We consider 10 point defects in crystals that contain oxygen. Their change in volume per atom and distance to the site's neighbours were calculated with VASP 6.6.1 at the r2SCAN level and are listed below.

| crystal | crystal structure | defect | change in volume (%) | mean distance to neighbours (Å) |
|---|---|---|---|---|
| Mg2Hf3O8 | P6_3mc | In-doped, cell of 26 atoms | 3.50 | 2.2150 |
| K2MoO4 | spinel | 25% V | -0.76 | 1.7207 |
| TiO2 | P4_2/mnm | 25% Pd | 0.86 | 1.9972 |
| La2O3 | P-3m1 | Ge-doped, cell of 30 atoms | 5.00 | 2.9759 |
| BaReO3 | cubic perovskite | P-doped, cell of 40 atoms | 2.82 | 2.1049 |
| Zn3CdO4 | P3m1 | 16.7% Al | -2.79 | 1.8750 |
| BPO4 | I-4 | Sn-doped, cell of 48 atoms | 5.98 | 2.0710 |
| KLaTi2O6 | P4/mmm | Sb-doped, cell of 40 atoms | 1.29 | 1.9628 |
| GeO2 | Pbcn | 12.5% Ag | 3.44 | 2.0387 |
| Li2O | R-3m | 25% N, +2% biaxial strain in the (111) plane | 3.22 | 2.0440 |

A tendency can be seen in the table: a larger distance to the site's neighbours mostly comes with a larger change in volume per atom. Not every pair follows this pattern. For In-doped Mg2Hf3O8 the distance to the site's neighbours is 2.2150 Å and for Sn-doped BPO4 it is 2.0710 Å, so In-doped Mg2Hf3O8 has the larger distance to the site's neighbours, yet the change in volume per atom of In-doped Mg2Hf3O8, 3.50 %, is smaller than the 5.98 % of Sn-doped BPO4. A further exception is found when P-doped BaReO3 is compared with GeO2 with 12.5% Ag: P-doped BaReO3 has the larger distance to the site's neighbours (2.1049 Å against 2.0387 Å), yet its change in volume per atom is smaller than that of GeO2 with 12.5% Ag (2.82 % against 3.44 %). The largest distance to the site's neighbours is found for Ge-doped La2O3 and the smallest for K2MoO4 with 25% V.